Calculated values of net spin moment per atom and band gap follow for 14 crystals of three elements. Method: HSEsol. Program: VASP. The structures used here were relaxed in advance at the PBE level. The mean atomic mass comes from the formula, not from the calculations.

| crystal | structure | net moment per atom (μB) | mean atomic mass (u) | band gap (eV) |
|---|---|---|---|---|
| Mn2PI | P-6m2 | 2.410 | 67 | 0.000 |
| Fe3RhN | Pm-3m | 2.000 | 57 | 0.000 |
| Fe2PI | P-6m2 | 1.814 | 67 | 0.000 |
| MnCr2S4 | spinel | 1.571 | 41 | 1.920 |
| MnCdTe2 | P-3m1 | 1.250 | 106 | 0.000 |
| Nd2TeS2 | P-3m1 | 1.200 | 96 | 1.959 |
| InFeO3 | cubic perovskite | 0.903 | 44 | 0.000 |
| NaNdO2 | I4_1/amd | 0.750 | 50 | 3.714 |
| NdAlO3 | R-3c | 0.600 | 44 | 5.000 |
| KMnS2 | C2/c | 0.500 | 40 | 0.654 |
| PrH3O3 | P6_3/m | 0.286 | 27 | 4.269 |
| TiVO4 | Pmn2_1 | 0.167 | 27 | 2.431 |
| MgMn2Te3 | P-3m1 | 0.000 | 86 | 1.561 |
| CaMn2O4 | Fddd | 0.000 | 31 | 3.762 |

The 6 crystals that contain oxygen have a mean net spin moment per atom of 0.451 μB. The others average 1.343 μB. Broadly, as the net spin moment per atom rises here, the band gap falls. One exception: NdAlO3 has a larger net spin moment per atom than MgMn2Te3, 0.600 μB against 0.000 μB, but a larger band gap, 5.000 eV against 1.561 eV. MnCr2S4 is another exception. It has the larger net spin moment per atom (1.571 μB against 0.903 μB for InFeO3), yet its band gap is larger, at 1.920 eV against 0.000 eV.